### Defect formation energy and maximum shift of a host atom of point defects in crystals that contain oxygen

Calculations with MACE-MPA-0+D3(BJ) in MACE 0.3.16 gave defect formation energy and maximum shift of a host atom for 9 point defects in crystals that contain oxygen. The results are listed below.

```
crystal,crystal structure,defect,defect formation energy (eV),max. shift of a host atom (Å)
ScNbGe2O8,I-4,"Nb-on-Ge antisite (site 2 of 2), cell of 24 atoms",-2.8,0.2
MgZnSiO4,Imma,"O interstitial, cell of 29 atoms",1.5,1.1
GaInO3,R-3,"O interstitial, cell of 41 atoms",2.0,0.7
Li2TaNbO6,R3,"Nb-on-Li antisite (site 2 of 2), cell of 40 atoms",2.4,0.2
YScNb2O8,P2,"Nb interstitial, cell of 25 atoms",2.8,0.4
ThSiO4,I4_1/amd,"O vacancy, cell of 35 atoms",5.9,0.1
ZrHfTeO3,–,"O vacancy (site 3 of 3), sheet, cell of 23 atoms",7.1,0.2
SrTiO3,cubic perovskite,"Sr vacancy, cell of 39 atoms",8.4,0.1
HfO2,CdI2 type,"Hf interstitial, cell of 28 atoms",9.9,2.0
```

The defect formation energy is highest for the Hf interstitial in HfO2 (9.9 eV) and lowest for the Nb-on-Ge antisite in ScNbGe2O8 (-2.8 eV). The maximum shift of a host atom and the defect formation energy show no clear relation in this table. The crystals that contain niobium number 3. Their defect formation energy is 0.8 eV on average, against 5.8 eV for the others.

The defects carry no charge. Their energies assume atoms are exchanged with the pure elements.